Net spin moments per atom for a set of crystals of two elements

Calculations with PBE, performed in FLEUR, provide the net spin moments per atom of the 14 crystals of two elements gathered in the following table. The structures used here had previously been relaxed with PBEsol. The mean atomic mass simply reflects the formula of each crystal and is not a calculated result.

| crystal | mean atomic mass (u) | net moment per atom (μB) |
|---|---|---|
| FeCo (Cmmm) | 57.39 | 2.142 |
| Fe4Ni (Fmmm) | 56.41 | 1.893 |
| Mn3Fe13 (P4/mmm) | 55.67 | 1.866 |
| FeNi (WC type) | 57.27 | 1.530 |
| Mn3Sb (Cu3Au type) | 71.64 | 1.495 |
| MnNi3 (Cu3Au type) | 57.75 | 1.145 |
| Co3Ir (P4/mmm) | 92.25 | 1.096 |
| FeMo2 (CdI2 type) | 82.58 | 0.818 |
| Ni2Pd (Immm) | 74.60 | 0.558 |
| NiPt (WC type) | 126.89 | 0.512 |
| Cd2Co (Fddd) | 94.58 | 0.361 |
| AlCo (Cm) | 42.96 | 0.136 |
| Ag3Ir (Pmm2) | 128.96 | 0.000 |
| TbBi (rock salt) | 183.95 | 0.000 |

The mean net spin moment per atom is 1.650 μB among the 5 crystals that contain iron and 0.589 μB among the remaining ones. In most cases, a crystal with a larger net spin moment per atom than another has a lower mean atomic mass. Not every pair follows this pattern. Although Mn3Sb has a larger net spin moment per atom than AlCo, 1.495 μB versus 0.136 μB, its mean atomic mass of 71.64 u is higher than that of AlCo, which is 42.96 u.